We report the distance to the site's neighbours, substitution energy and change in volume per atom of 6 tantalum-doped crystals that contain nitrogen. The values were obtained from PET-MAD-S 1.6 calculations in UPET.

```
crystal  crystal structure                                                                defect  mean distance to neighbours (Å)  substitution energy (eV)  change in volume (%)
NbMoN2                P3m1                                            Ta-doped, cell of 32 atoms                           2.2596                     0.106                 0.057
NbW2CN2              P-6m2  Ta-doped, −2.4% biaxial strain in the (0001) plane, cell of 24 atoms                           2.1961                    −1.644                 0.104
NbN              NiAs type                                            Ta-doped, cell of 36 atoms                           2.1953                     0.087                −0.095
TiN              rock salt                                            Ta-doped, cell of 32 atoms                           2.1418                     1.724                 0.724
PaN              rock salt                                            Ta-doped, cell of 54 atoms                           2.3770                     2.663                −1.137
ZrHf3N4             P4/mmm                                            Ta-doped, cell of 32 atoms                           2.2551                     1.855                −0.808
```

Crystals with a larger change in volume per atom tend to have a smaller distance to the site's neighbours. A departure from this pattern appears for Ta-doped NbMoN2 and Ta-doped NbN. The change in volume per atom is larger for Ta-doped NbMoN2 (0.057 %) than for Ta-doped NbN (−0.095 %), yet the distance to the site's neighbours is larger for Ta-doped NbMoN2 (2.2596 Å) than for Ta-doped NbN (2.1953 Å). The distance to the site's neighbours is largest for Ta-doped PaN and smallest for Ta-doped TiN.